Listed below are the transverse speed of sound and band gap of 7 crystals of space group C2/m. All values were obtained from PBE calculations in the unnamed plane-wave code.

| crystal | transverse speed of sound (km/s) | band gap (eV) |
|---|---|---|
| Y2O3 | 3.426 | 4.0 |
| Al2Ga3InN6 | 4.279 | 1.1 |
| Li7InO4 | 2.106 | 0.8 |
| CaMg2AsN | 3.025 | 0.6 |
| NaCuO2 | 2.747 | 0.5 |
| SrCa5 | 2.038 | 0.0 |
| AgHgPd2 | 1.599 | 0.0 |

Crystals with a higher transverse speed of sound tend to have a larger band gap, although not without exception. One deviation concerns Al2Ga3InN6 and Y2O3: with 4.279 km/s against 3.426 km/s, Al2Ga3InN6 has the higher transverse speed of sound, yet its band gap, 1.1 eV, is smaller than the 4.0 eV of Y2O3. Among the listed crystals, the transverse speed of sound is highest for Al2Ga3InN6 (4.279 km/s) and lowest for AgHgPd2 (1.599 km/s).